# Calculated Young's modulus and elastic constant C12 of crystals of space group I4/mmm

Values of Young's modulus and elastic constant C12 for 9 crystals of space group I4/mmm are given below. They were calculated with LAMMPS at the EAM level. Mean atomic masses are given from the formula and are not calculation results.

```
crystal   Young's modulus (GPa)  mean atomic mass (u)  C12 (GPa)
ZrPt8                        86                   184      172.8
Ag3Au5                       94                   164      104.2
FePd4Pt3                    189                   133      172.4
Cu3Pt2                      139                   116      101.2
CuPd3                       136                    96      161.2
Fe2CoPt                     119                    91      165.4
Cu8Pt                       148                    78       51.2
Ni3Cu4                      163                    61       72.9
Co2Cu                       163                    60       67.0
```

Where the elastic constant C12 is higher, the mean atomic mass is mostly higher too. An exception: Fe2CoPt has a higher elastic constant C12 than Ag3Au5 (165.4 GPa against 104.2 GPa), yet its mean atomic mass of 91 u is lower than the 164 u of Ag3Au5. The elastic constant C12 ranges from 51.2 GPa for Cu8Pt to 172.8 GPa for ZrPt8.